The table gives calculated values of the elastic constant C13 and longitudinal speed of sound for 8 crystals of space group P4/mmm. The calculations were done in SevenNet with SevenNet-0.

```
crystal    C13 (GPa)  longitudinal speed of sound (km/s)
SrHf2SnO6         91                                 6.0
Ba2ZrSnO6         86                                 6.4
LaLuAl2O6        124                                 6.8
SnPb3S4           19                                 3.4
BaSn2PbO6         84                                 5.6
HfTiPC            47                                 6.7
SrCaTa2O6         94                                 5.9
CaCuSe2           23                                 3.7
```

Among these crystals, the longitudinal speed of sound is highest for LaLuAl2O6 (6.8 km/s) and lowest for SnPb3S4 (3.4 km/s). When the crystals are compared, those with a higher elastic constant C13 usually also show a higher longitudinal speed of sound, though there may be exceptions.

SrCaTa2O6 and HfTiPC go against this tendency. SrCaTa2O6 has the higher elastic constant C13 of the two (94 GPa against 47 GPa), but its longitudinal speed of sound (5.9 km/s) is lower than that of HfTiPC (6.7 km/s). The mean longitudinal speed of sound is 6.1 km/s for the 5 crystals that contain oxygen and 4.6 km/s for the others.